For 12 crystals of space group Cmc2_1, the table gives the formation energy and volume per atom. The values come from calculations with MACE-MPA-0, carried out in MACE.

| crystal | formation energy (eV/atom) | volume per atom (Å³) |
|---|---|---|
| MgHg2O3 | -1.13 | 16.1 |
| Mg3Ti2O7 | -2.99 | 10.5 |
| PdBi | -0.32 | 21.9 |
| ScNbO4 | -3.06 | 13.2 |
| Al2InP3 | -0.49 | 22.6 |
| Si3SnC2 | 0.28 | 14.6 |
| MoAsP | -0.38 | 15.6 |
| AlGa2P3 | -0.49 | 20.9 |
| LaTaO4 | -3.43 | 14.1 |
| Al3As2P | -0.53 | 22.6 |
| Al4CO4 | -2.43 | 12.6 |
| Na2GeO3 | -1.93 | 14.5 |

Crystals with a larger volume per atom tend to have a higher formation energy as well. Al3As2P and Si3SnC2 form an exception. The volume per atom of Al3As2P (22.6 Å³) is larger than that of Si3SnC2 (14.6 Å³). Even so, the formation energy of Al3As2P (-0.53 eV/atom) is lower than that of Si3SnC2 (0.28 eV/atom). Among these crystals, Si3SnC2 reaches the highest formation energy. The crystal with the lowest formation energy is LaTaO4.